## Calculated mean nearest-neighbour distance and surface energy for films with (101) faces

The table below lists the mean nearest-neighbour distance and surface energy of 13 films with (101) faces, all calculated with PET-OMAD-S in UPET.

| crystal | crystal structure | film | mean nearest-neighbour distance (Å) | surface energy (J/m²) |
|---|---|---|---|---|
| Ti5AlSb2(101) | I4/mcm | 4.6 Å | 2.68 | 1.53 |
| TlS(101) | I4/mcm | 5.1 Å | 2.66 | 0.23 |
| Zr4AgAu(101) | P4/mmm | 12.5 Å | 2.92 | 1.86 |
| WSi2(101) | I4/mmm | 14.8 Å | 2.56 | 2.35 |
| NiO(101) | P4_2/mmc | 12.1 Å | 1.83 | 1.18 |
| BaRu2As2(101) | I4/mmm | 11.8 Å | 2.59 | 1.34 |
| CuIr2(101) | I4/mcm | 5.3 Å | 2.45 | 1.80 |
| Mg2Zn(101) | I4/mmm | 9.3 Å | 2.78 | 0.90 |
| Zr2Ir(101) | I4/mcm | 4.3 Å | 2.56 | 1.77 |
| CaMoO4(101) | I4_1/a | 14.2 Å | 1.87 | 0.58 |
| Nb4CoSi(101) | P4/mcc | 7.7 Å | 2.51 | 2.43 |
| PdPt(101) | P4/mmm | 11.2 Å | 2.73 | 1.62 |
| CaFe2As2(101) | I4/mmm | 11.0 Å | 2.39 | 1.51 |

Sorting by mean nearest-neighbour distance tells little about surface energy. The two look unrelated in this set. The mean nearest-neighbour distance hardly differs between WSi2(101) (2.56 Å) and BaRu2As2(101) (2.59 Å), yet the surface energy does: 2.35 J/m² against 1.34 J/m².